### Computed values of layer spacing, minimum direct gap, interlayer binding energy and mean nearest-neighbour distance for sheets that contain selenium

The following table contains calculated layer spacing, minimum direct gap, interlayer binding energy and mean nearest-neighbour distance for 14 sheets that contain selenium. The calculations used PBE+D3(BJ) as implemented in VASP 6.6.1.

| crystal | form | layer spacing (Å) | minimum direct gap (eV) | binding energy of the two layers (J/m²) | mean nearest-neighbour distance (Å) |
|---|---|---|---|---|---|
| Al2TeSe | turned 180°, Se over Te | 8.9877 | 1.73 | 0.1848 | 2.55 |
| Sc2CdSe4 | parallel, Se over Se | 13.6906 | 1.40 | 0.1925 | 2.55 |
| Ga2SeS | turned 180°, S over Ga | 7.8791 | 1.79 | 0.2881 | 2.41 |
| SiSeS | turned 180°, Se over Si | 5.9399 | 1.14 | 0.3398 | 2.37 |
| MoSeS | turned 180°, S over Se | 6.7941 | 1.02 | 0.3538 | 2.45 |
| Sc2Te2Se | parallel, Te over Sc | 9.8597 | 1.04 | 0.3547 | 2.77 |
| HfSe2 | parallel, Se over Hf | 6.2713 | 1.42 | 0.3609 | 2.67 |
| MoTeSe | parallel, Se over Te | 7.2906 | 0.84 | 0.3610 | 2.60 |
| WSe2 | parallel, Se over Se | 7.0243 | 1.65 | 0.3724 | 2.54 |
| Bi2TeSe2 | turned 180°, Se over Te | 9.8814 | 0.79 | 0.3821 | 2.94 |
| BiSbTe2Se | turned 180°, Te over Bi | 10.0599 | 0.52 | 0.4071 | 2.98 |
| Sb2Te2Se | turned 180°, Se over a deeper Te | 9.9959 | 0.43 | 0.4159 | 2.95 |
| MoSe2 | turned 180°, Se over a hollow | 6.4433 | 1.53 | 0.4858 | 2.53 |
| WTeSe | turned 180°, Se over a hollow | 6.7729 | 0.95 | 0.5166 | 2.61 |

Of the crystals listed, Ga2SeS has the largest minimum direct gap (1.79 eV) and Sb2Te2Se the smallest (0.43 eV). Crystals with a larger minimum direct gap generally have a smaller mean nearest-neighbour distance. Al2TeSe departs from this tendency: its minimum direct gap is larger than that of SiSeS (1.73 eV against 1.14 eV), yet its mean nearest-neighbour distance is larger (2.55 Å against 2.37 Å). For the 7 crystals that contain tellurium, the minimum direct gap averages 0.90 eV. The remaining crystals average 1.42 eV.